## Films that contain zinc: surface energy, work function and density of states near the Fermi level

Each row of the table is one of 12 films that contain zinc. The columns give the surface energy, work function and density of states near the Fermi level. All entries were obtained with PBE in CP2K.

| crystal | crystal structure | film | surface energy (J/m²) | work function (eV) | DOS within 0.2 eV of the Fermi level (states/eV per atom) |
|---|---|---|---|---|---|
| BaHfZn2(110) | P4/mmm | 7.5 Å | 0.626 | 2.812 | 0.996 |
| Hf4ZnSi(100) | I422 | 13.2 Å | 2.187 | 3.036 | 0.885 |
| NaZnSb(100) | P4/nmm | 11.2 Å | 0.340 | 3.637 | 0.070 |
| Sc2ZnPt(110) | Heusler | 9.3 Å | 1.194 | 3.734 | 0.768 |
| Mg3ZnIn2(010) | P-62m | 19.9 Å | 0.522 | 3.774 | 0.384 |
| ZrHfZn2(110) | P4mm | 6.5 Å | 1.526 | 3.784 | 1.125 |
| LiZn(111) | Fd-3m | 10.5 Å | 1.323 | 3.974 | 0.497 |
| ZnAuGe2(100) | Pmn2_1 | 8.0 Å | 0.373 | 4.601 | 0.329 |
| ZnNiSe2(11-20) | R-3m | 7.2 Å | 0.503 | 4.674 | 0.729 |
| Zn2CrTe3(010) | Imm2 | 19.8 Å | 0.226 | 4.856 | 0.446 |
| ZnPd3(0001) | P6_3/mmc | 9.0 Å | 1.222 | 4.882 | 1.061 |
| ZnPt3(111) | Cu3Au type | 9.1 Å | 1.432 | 5.239 | 1.019 |

ZrHfZn2(110) has the highest density of states near the Fermi level of the table, 1.125 states/eV per atom. NaZnSb(100) has the lowest, 0.070 states/eV per atom. In most pairs of crystals, the one with the higher density of states near the Fermi level also has the higher surface energy.

BaHfZn2(110) and LiZn(111) go against this tendency. BaHfZn2(110) has the higher density of states near the Fermi level, 0.996 states/eV per atom against 0.497 states/eV per atom. Yet its surface energy is lower, 0.626 J/m² against 1.323 J/m². A further counterexample is ZnPd3(0001) compared with Hf4ZnSi(100). The density of states near the Fermi level of ZnPd3(0001) is 1.061 states/eV per atom. The density of states near the Fermi level of Hf4ZnSi(100) is 0.885 states/eV per atom. Even so, the surface energy of ZnPd3(0001) is lower: 1.222 J/m² for ZnPd3(0001) against 2.187 J/m² for Hf4ZnSi(100). The mean density of states near the Fermi level is 1.002 states/eV per atom for the 3 crystals that contain hafnium. For the rest it is 0.589 states/eV per atom.